Crystals that contain hafnium: minimum direct gaps

Here are 8 crystals that contain hafnium. The columns show minimum direct gaps. These are calculated values. The method is HSEsol, and the program is the unnamed code. The geometries were not relaxed in this step. They had been relaxed with r2SCAN before. The atomic mass column needs no calculation. The formula fixes it.

```
crystal             mean atomic mass (u)  minimum direct gap (eV)
Ca2ZrHfO6 (Fm-3m)                  44.59                      5.0
Zr3HfO8 (P4/mmm)                   48.35                      4.9
Zr2HfTiO8 (Amm2)                   44.73                      4.5
SrHfAl2O6 (P4/mmm)                 41.61                      4.2
Zr4HfO10 (R-3m)                    46.89                      5.3
BaSrHfTiO6 (F-43m)                 54.73                      4.0
HfGe3O8 (I4/mmm)                   43.70                      1.0
ZrHfGe2O8 (C2/m)                   45.25                      3.7
```

Zr4HfO10 has the largest minimum direct gap in the table, at 5.3 eV. HfGe3O8 has the smallest, at 1.0 eV. There is no clear trend between the minimum direct gap and the mean atomic mass. High and low values are mixed. Averages help here. The 5 crystals that contain zirconium reach a mean minimum direct gap of 4.7 eV. The rest give a mean of 3.1 eV.